Table of band gap and lattice parameter a for crystals of space group P-42m

Calculated band gap and lattice parameter a are given here for 12 crystals of space group P-42m. The method is WC, and the program is SIESTA 5.4.2. With WC, calculated band gaps usually fall short of experiment.

```
crystal     band gap (eV)  a (Å)
Zr2HfTiS8           0.529  6.193
Ag2AuAsS4           0.000  5.613
Cu2AuAsS4           0.000  5.456
Zr2HfTiSe8          0.195  6.540
Li2AuAsS4           0.169  5.518
MgZn2CdSe4          1.334  5.840
Al4SbAs2P           0.566  5.779
ZrHf2TiO8           3.359  5.032
Zn2CdP2             0.000  5.733
Al4Sb2AsP           0.613  5.891
Zr2HfTiO8           3.357  5.059
Mg2ZnCdSe4          1.639  5.966
```

Of the crystals in the table, Zr2HfTiSe8 has the largest lattice parameter a, at 6.540 Å. The smallest lattice parameter a belongs to ZrHf2TiO8, at 5.032 Å. Across this table, knowing the lattice parameter a of a crystal says little about its band gap.